The volume per atom, static permittivity, refractive index and effective hole mass given here for 12 crystals that contain aluminium are results of r2SCAN calculations carried out with the unnamed plane-wave code.

```
crystal                volume per atom (Å³)  static relative permittivity  long-wavelength refractive index  hole mass (mₑ)
Al3BN4 (Cmc2_1)                         9.2                             9                               2.1           0.681
Al2GaN3 (P6_3mc)                       10.7                             9                               2.1           0.795
AlGa3In2N6 (P31m)                      12.5                            11                               2.4           0.434
Zn2AlAgSe2S2 (Fmm2)                    22.0                             9                               2.4           0.931
Al3As2P (Imm2)                         22.1                            10                               2.8           0.301
Al2GaIn2P5 (R3m)                       22.5                            11                               2.9           0.292
Zn2AlAgSe4 (I-42m)                     23.7                             9                               2.5           0.399
MgAlGaSe4 (I-4)                        25.6                             8                               2.3           0.659
Ca2AlAgS4 (I-42m)                      26.0                             7                               2.1           1.846
Al2Ag2TeSe3 (C2)                       26.1                             9                               2.5           0.424
AlAgTeSe (I2_12_12_1)                  27.6                             9                               2.6           0.491
Mg2AlAgTe4 (I-42m)                     32.3                             8                               2.5           0.499
```

Where the effective hole mass is larger, the refractive index is usually lower. Zn2AlAgSe2S2 does not follow this tendency. Compared with Al3BN4, it has the larger effective hole mass (0.931 mₑ against 0.681 mₑ), but the higher refractive index (2.4 against 2.1). The tendency is likewise not followed by AlAgTeSe when compared with Zn2AlAgSe4. With 0.491 mₑ against 0.399 mₑ, the effective hole mass of AlAgTeSe is larger, while its refractive index of 2.6 is higher than the refractive index of 2.5 found for Zn2AlAgSe4. Among the crystals listed, the effective hole mass is largest for Ca2AlAgS4 at 1.846 mₑ and smallest for Al2GaIn2P5 at 0.292 mₑ.

Some of these crystals are hypothetical, and calculations of this kind do not show whether all of them can be made.